### Calculated defect formation energy, outward shift of the neighbours and maximum shift of a host atom for germanium vacancies

The 8 germanium vacancies in the table come with their defect formation energy, outward shift of the neighbours and maximum shift of a host atom. These are PET-OMat-S results from UPET 0.3.1.

```
crystal,crystal structure,defect,defect formation energy (eV),mean outward shift of neighbours (Å),max. shift of a host atom (Å)
Si3Ge7,Imm2,"Ge vacancy (site 2 of 4), cell of 29 atoms",2.5,-0.586,2.10
Ge2SiN4,Cc,"Ge vacancy (site 2 of 2), cell of 27 atoms",7.7,0.085,0.22
Ge,Ia-3,"Ge vacancy, cell of 31 atoms",1.3,-0.419,1.20
Ge11Sn5,Pmm2,"Ge vacancy (site 4 of 7), cell of 31 atoms",1.5,-0.467,0.84
Co2SiGe,P2_1,"Ge vacancy (next to 7 Co, 3 Ge and 3 Si), cell of 31 atoms",1.2,-0.042,0.17
Ge7Sn,P3m1,"Ge vacancy (site 6 of 7), cell of 31 atoms",2.4,-0.160,0.44
Ca2Ge,antifluorite,"Ge vacancy, cell of 47 atoms",2.6,0.081,0.08
MgZnGeO4,I2_12_12_1,"Ge vacancy, cell of 27 atoms",11.2,0.195,0.39
```

The outward shift of the neighbours ranges from −0.586 Å for the Ge vacancy in Si3Ge7 to 0.195 Å for the Ge vacancy in MgZnGeO4. The outward shift of the neighbours and the maximum shift of a host atom tend to move in opposite directions. The Ge vacancy in MgZnGeO4 and the Ge vacancy in Co2SiGe go against this tendency. The Ge vacancy in MgZnGeO4 has the larger outward shift of the neighbours (0.195 Å against −0.042 Å), but its maximum shift of a host atom is larger (0.39 Å against 0.17 Å).